**Calculated outward shift of the neighbours, maximum gap near the Fermi level and defect formation energy of point defects in crystals that contain zinc**

Calculations with PBE, performed in VASP 6.6.1, provide the outward shift of the neighbours, maximum gap near the Fermi level and defect formation energy of 7 point defects in crystals that contain zinc, which are shown in the table.

| crystal | crystal structure | defect | mean outward shift of neighbours (Å) | max. gap near the Fermi level (eV) | defect formation energy (eV) |
|---|---|---|---|---|---|
| Zn6SeS5 | P3m1 | S vacancy (site 5 of 5), cell of 35 atoms | -0.233 | 1.53 | 3.561 |
| MgZn5O6 | P31m | Mg-on-Zn antisite (site 2 of 2), cell of 36 atoms | -0.020 | 1.22 | -2.469 |
| ZnTe | I-4m2 | Te-on-Zn antisite, −1.2% biaxial strain in the (001) plane, cell of 32 atoms | 0.301 | 0.79 | 3.582 |
| Mg2ZnO3 | P-3m1 | Mg-on-Zn antisite, +1.2% biaxial strain in the (0001) plane, cell of 24 atoms | -0.028 | 3.18 | -2.931 |
| MgZnO2 | P3m1 | Zn vacancy, cell of 35 atoms | 0.247 | 1.93 | 5.523 |
| Mg3ZnF8 | Pmmm | Mg vacancy (site 3 of 3), cell of 35 atoms | 0.171 | 5.52 | 11.999 |
| ZnSe | I-4m2 | Se vacancy, −1% biaxial strain in the (001) plane, cell of 31 atoms | -0.142 | 1.61 | 3.381 |

Among the crystals in the table, the Mg vacancy in Mg3ZnF8 has the largest maximum gap near the Fermi level, at 5.52 eV, and the Te-on-Zn antisite in ZnTe the smallest, at 0.79 eV. No clear connection between the maximum gap near the Fermi level and the defect formation energy can be seen among these crystals. Grouping the table shows a difference in maximum gap near the Fermi level: a mean of 2.96 eV for the 4 crystals that contain magnesium, and 1.31 eV for the rest. All defects considered here are neutral. Their energies are given for atoms exchanged with the pure elements.